**Computed electron affinity, band gap, mean nearest-neighbour distance and ionisation energy for films that contain oxygen**

Using Quantum ESPRESSO with PBEsol, the electron affinity, band gap, mean nearest-neighbour distance and ionisation energy were calculated for 11 films that contain oxygen, and the results are collected below.

| crystal | crystal structure | film | electron affinity (eV) | band gap (eV) | mean nearest-neighbour distance (Å) | ionisation energy (eV) |
|---|---|---|---|---|---|---|
| SiGeO4(010) | Pc | 5.1 Å | 4.05 | 4.23 | 1.6520 | 8.281 |
| NaVO3(001) | C2/c | 5.5 Å | 4.11 | 3.26 | 1.7951 | 7.372 |
| NaLiV2O6(001) | C2/c | 5.4 Å | 3.95 | 3.18 | 1.7834 | 7.128 |
| Al3GaO6(11-20) | R-3 | 4.8 Å | 4.02 | 2.91 | 1.7609 | 6.931 |
| NaSbO3(11-20) | R-3 | 5.3 Å | 4.48 | 2.32 | 1.9957 | 6.798 |
| Zn3SO2(110) | Cmc2_1 | 15.3 Å | 4.78 | 1.60 | 2.0109 | 6.390 |
| Sc2HfGeO7(010) | Cm | 4.4 Å | 2.43 | 3.38 | 1.8683 | 5.809 |
| MgO(10-10) | wurtzite | 11.4 Å | 2.59 | 2.88 | 1.9346 | 5.472 |
| Mg2ZnCdO4(110) | P4mm | 11.0 Å | 3.62 | 1.05 | 2.0974 | 4.668 |
| Sr2PdO3(010) | Immm | 4.0 Å | 2.77 | 0.63 | 2.1275 | 3.399 |
| RbNaLi2O2(100) | Pmn2_1 | 5.2 Å | 1.30 | 1.43 | 1.9712 | 2.736 |

In general, the band gap is smaller where the mean nearest-neighbour distance is larger, although the trend is not strict. The tendency does not hold for Sc2HfGeO7(010) compared with Al3GaO6(11-20). Although the mean nearest-neighbour distance of Sc2HfGeO7(010) is larger, 1.8683 Å as opposed to 1.7609 Å, its band gap of 3.38 eV is larger than the 2.91 eV of Al3GaO6(11-20). Among the crystals listed, Sr2PdO3(010) has the largest mean nearest-neighbour distance (2.1275 Å) and SiGeO4(010) the smallest (1.6520 Å).